**Films that contain carbon: ionisation energy and band gap**

Below are 6 films that contain carbon, each with its ionisation energy and band gap as calculated with RPBE in GPAW 26.7.0. Before these calculations, the structures had been relaxed with PBE.

```
crystal,crystal structure,film,ionisation energy (eV),band gap (eV)
SiCO4(110),C222_1,9.0 Å,8.4,4.889
Li2CO3(001),C2/c,8.7 Å,5.9,4.869
SiC(10-10),wurtzite,"10.7 Å, H-capped",4.9,2.797
SiSnC2(11-20),P6_3mc,6.7 Å,4.7,0.572
Si2GeC(11-20),P3m1,7.0 Å,4.5,0.275
TiSiC2(11-20),P3m1,9.7 Å,4.1,0.950
```

- The band gap ranges from 0.275 eV for Si2GeC(11-20) up to 4.889 eV for SiCO4(110).
- Crystals with a higher ionisation energy mostly have a larger band gap too.
- Compare SiSnC2(11-20) and TiSiC2(11-20). The ionisation energy of SiSnC2(11-20) is higher, 4.7 eV against 4.1 eV, but its band gap is smaller: 0.572 eV against 0.950 eV.